Calculated shear modulus, Poisson's ratio and mean nearest-neighbour distance of crystals of space group Amm2

Using UPET at the PET-OMat-S level, the shear modulus, Poisson's ratio and mean nearest-neighbour distance were worked out for 15 crystals of space group Amm2, as the table shows.

```
crystal        shear modulus (GPa)  Poisson's ratio  mean nearest-neighbour distance (Å)
Fe8Te6SeS                    18.13           0.2331                                2.418
ZrFe2WO8                     31.24           0.2753                                1.875
Al4SbAs3                     35.53           0.2571                                2.510
ScNbSi2                      38.26           0.3448                                2.662
CoPd5Si2Ge                   45.74           0.3679                                2.403
YPdC2                        58.76           0.3050                                1.872
Hf2Ni8As3P                   65.77           0.3348                                2.361
LaYRe4Si2C2                  68.35           0.3452                                2.229
Hf3WSi8                      68.74           0.2779                                2.552
Fe2CoNi2Pd3                  77.00           0.2880                                2.590
Ti3CoPt2Si2Ge                78.45           0.3042                                2.433
MnFeCoNi9                    91.74           0.2791                                2.476
ZrV2W3Si3                    96.41           0.2953                                2.530
TiMoSi3Ge                   107.78           0.2201                                2.640
Hf3Nb3B4                    112.60           0.2565                                2.251
```

No crystal in the table exceeded the mean nearest-neighbour distance of ScNbSi2, which came to 2.662 Å, and none fell below the 1.872 Å of YPdC2. In this table, the shear modulus and the mean nearest-neighbour distance showed no clear relation to each other.